Crystals that contain silicon and their calculated densities of states near the Fermi level

For this part of the work we calculated the densities of states near the Fermi level of 7 crystals that contain silicon, using PBE as implemented in VASP, and the results are collected in the table below. Before these calculations, the crystal structures had been relaxed with PBEsol. The mean atomic mass depends only on the formula, so it is not an outcome of the calculations.

```
crystal            DOS within 0.2 eV of the Fermi level (states/eV per atom)  mean atomic mass (u)
Sc2CuSiN4 (P-6m2)                                                      0.481                    30
TiCoNiSi2 (I-4m2)                                                      0.762                    44
HfTa2Si6 (C222)                                                        0.212                    79
Ni3Pt3SiGe2 (Pm)                                                       0.259                   104
Si7C (R3m)                                                             0.077                    26
Hf3IrSi4 (Pm)                                                          0.378                   105
MnSi (P2_13)                                                           0.624                    42
```

Of all the entries, TiCoNiSi2 shows the highest density of states near the Fermi level, namely 0.762 states/eV per atom, and Si7C the lowest, namely 0.077 states/eV per atom. As far as this table shows, the mean atomic mass and the density of states near the Fermi level vary independently of each other.